Band gaps across a set of crystals of space group Pm

None of the values in this table are measured. The band gaps of these 19 crystals of space group Pm come from HSE06 calculations carried out in VASP. Do not confuse the mean atomic mass with the calculated values. It is taken from the formula.

| crystal | mean atomic mass (u) | band gap (eV) |
|---|---|---|
| AlGaCd2As2S2 | 67 | 1.774 |
| SiSn5N8 | 52 | 1.892 |
| Cs4Pb4I9Br3 | 137 | 3.252 |
| Cu2SeC2SN2 | 36 | 3.295 |
| ScAlGa4In2As8 | 74 | 0.898 |
| Mg3ZnSe2S2 | 45 | 3.351 |
| Sc3AlGa4As8 | 65 | 1.443 |
| Ca4ClF7 | 27 | 7.340 |
| Si3Sn3N8 | 39 | 3.027 |
| SnPbTeSe | 133 | 0.751 |
| Si3CN4 | 19 | 1.935 |
| BiSb2As5Te6 | 114 | 0.000 |
| Cu3AgSb4S8 | 65 | 1.616 |
| MgZnCd2Te4 | 103 | 1.944 |
| Ga4SbAs3 | 78 | 0.512 |
| Li2SeC2SN2 | 22 | 5.332 |
| Pb8TeSe3S4 | 134 | 0.749 |
| CuAg3Sb4S8 | 71 | 1.756 |
| Bi2SbAs5Te6 | 120 | 0.000 |

In most cases, going to a crystal with a higher mean atomic mass brings a smaller band gap. A counterexample is Cs4Pb4I9Br3, which has a higher mean atomic mass than Sc3AlGa4As8 (137 u against 65 u) and still a band gap that is larger (3.252 eV against 1.443 eV). Another pair that goes against the trend is Mg3ZnSe2S2 and Si3CN4. The mean atomic mass of Mg3ZnSe2S2 is higher, 45 u versus 19 u, but its band gap of 3.351 eV is larger than the 1.935 eV of Si3CN4.

Calculations of this kind do not show whether all of these crystals can be made. Some of them exist only on paper.